This table holds calculated mean nearest-neighbour distance, density and lattice parameter c for 8 crystals of space group Cm that contain gold. The method was r2SCAN, and the program was the unnamed code.

| crystal | mean nearest-neighbour distance (Å) | density (g/cm³) | c (Å) |
|---|---|---|---|
| MgAu2SiSe3S | 2.31 | 6.2 | 7.012 |
| Cu2AuSn3 | 2.61 | 9.4 | 8.976 |
| ZnAu2SnSe3S | 2.43 | 7.0 | 7.272 |
| InAu | 2.81 | 12.0 | 7.088 |
| TiAu4Pt4 | 2.74 | 18.4 | 8.577 |
| ZnGaAuSe3 | 2.44 | 6.6 | 5.870 |
| Sc2Nb2AgAu | 2.95 | 8.4 | 5.990 |
| AlInAuAs3 | 2.50 | 6.2 | 5.653 |

As a rule, though not in every case, the crystals with a larger mean nearest-neighbour distance also have a higher density. An exception is Sc2Nb2AgAu. Its mean nearest-neighbour distance, 2.95 Å, is larger than that of TiAu4Pt4, 2.74 Å, but its density, 8.4 g/cm³, is lower than the 18.4 g/cm³ of TiAu4Pt4.